**Table of density of states near the Fermi level and mean nearest-neighbour distance for films with (110) faces**

In GPAW, we ran PBEsol calculations on 20 films with (110) faces. The table holds the resulting density of states near the Fermi level and mean nearest-neighbour distance.

| crystal | crystal structure | film | DOS within 0.2 eV of the Fermi level (states/eV per atom) | mean nearest-neighbour distance (Å) |
|---|---|---|---|---|
| Rh(110) | – | 8 Å, Rh at the surface | 1.64 | 2.58 |
| Hf(110) | fcc | 4.7 Å | 1.42 | 2.94 |
| PtRu(110) | P4/mmm | 9.5 Å | 1.40 | 2.64 |
| NiRu3(110) | Pmmm | 4.3 Å | 1.24 | 2.50 |
| Fe(110) | bcc | 7.9 Å | 1.24 | 2.41 |
| Ta3Co2Mo(110) | Fmm2 | 6.4 Å | 1.16 | 2.48 |
| ZrHfZn(110) | – | 9 Å, Zn at the surface | 1.05 | 2.81 |
| TaVRu2(110) | P4/mmm | 6.2 Å | 1.04 | 2.57 |
| HfAl(110) | Cmcm | 9.3 Å | 0.95 | 2.71 |
| ZrRu(110) | CsCl type | 6.9 Å | 0.82 | 2.74 |
| NbMo(110) | CsCl type | 13.6 Å | 0.80 | 2.72 |
| WP(110) | I4_1md | 6.8 Å | 0.74 | 2.36 |
| CoSi(110) | CsCl type | 7.8 Å | 0.67 | 2.33 |
| Al3Rh(110) | P4/mmm | 6.0 Å | 0.64 | 2.60 |
| MnGa(110) | P4/mmm | 15.1 Å | 0.61 | 2.59 |
| BaGe2(110) | I4_1/amd | 10.0 Å | 0.41 | 2.75 |
| SrSi2(110) | I4_1/amd | 10.9 Å | 0.38 | 2.59 |
| LiZn(110) | CsCl type | 10.7 Å | 0.38 | 2.61 |
| Cu(110) | fcc | 5.0 Å | 0.35 | 2.46 |
| Li2CdGe(110) | Heusler | 4.5 Å | 0.30 | 2.79 |

The density of states near the Fermi level and the mean nearest-neighbour distance vary here without any evident relation to each other. The highest density of states near the Fermi level in the table belongs to Rh(110) and the lowest density of states near the Fermi level to Li2CdGe(110).